## The defect formation energy and maximum shift of a host atom of point defects in crystals that contain lead

The table lists the defect formation energy and maximum shift of a host atom of 7 point defects in crystals that contain lead, calculated with PET-OMAD-S in UPET.

```
crystal,crystal structure,defect,defect formation energy (eV),max. shift of a host atom (Å)
Pb2SeS,R-3m,"S-on-Se antisite, cell of 28 atoms",-0.021,0.1
Sn2Pb3S5,C2/m,"Pb-on-S antisite (site 1 of 3), cell of 30 atoms",2.371,0.1
LiPb,CsCl type,"Pb vacancy, cell of 31 atoms",0.652,0.2
Pb3Se2S,Immm,"Se-on-Pb antisite (site 2 of 2), cell of 30 atoms",1.964,0.4
SnPb6Se7,I4/mmm,"Pb interstitial, cell of 29 atoms",2.362,0.5
CdPb5Te6,C2/m,"Te-on-Pb antisite (site 2 of 3), cell of 24 atoms",1.256,0.6
YPbPSe,P4/mmm,"Y interstitial, cell of 33 atoms",1.547,0.6
```

Of all entries, the highest defect formation energy belongs to the Pb-on-S antisite in Sn2Pb3S5 (2.371 eV) and the lowest defect formation energy to the S-on-Se antisite in Pb2SeS (-0.021 eV). No consistent trend connects the maximum shift of a host atom with the defect formation energy in this table. The defects considered carry no charge, and the reference for their energies is exchange of atoms with the pure elements.